Table of shear modulus, refractive index and static permittivity: crystals that contain sodium

The table below lists the shear modulus, refractive index and static permittivity of 10 crystals that contain sodium, as calculated with r2SCAN in the unnamed code.

```
crystal            shear modulus (GPa)  long-wavelength refractive index  static relative permittivity
Na2H6SeSO10 (P1)                    13                              1.49                           4.9
NaMgF3 (Pnma)                       47                              1.38                           6.8
K2NaSbS4 (I-42m)                     7                              1.97                           7.9
K2Na3Cl5 (I4/mmm)                   13                              1.53                           8.1
NaLiTe (P4/nmm)                     16                              2.15                          10.0
NaNbO3 (R-3)                        44                              1.94                          14.1
NaMgAs (P4/nmm)                     23                              2.58                          15.9
NaLiNb2O6 (R3)                      42                              2.18                          33.8
NaNbO3 (R3c)                        52                              2.18                          39.3
NaTaO3 (R3c)                        81                              2.15                          90.6
```

The highest shear modulus in the table belongs to NaTaO3, at 81 GPa, and the lowest to K2NaSbS4, at 7 GPa. Crystals with a higher shear modulus mostly have a higher static permittivity as well. An exception is NaMgF3: its shear modulus is higher than that of NaLiTe (47 GPa against 16 GPa), yet its static permittivity is lower (6.8 against 10.0). Among the crystals listed, 5 contain oxygen. Their shear modulus averages 46 GPa, compared with 21 GPa for the others.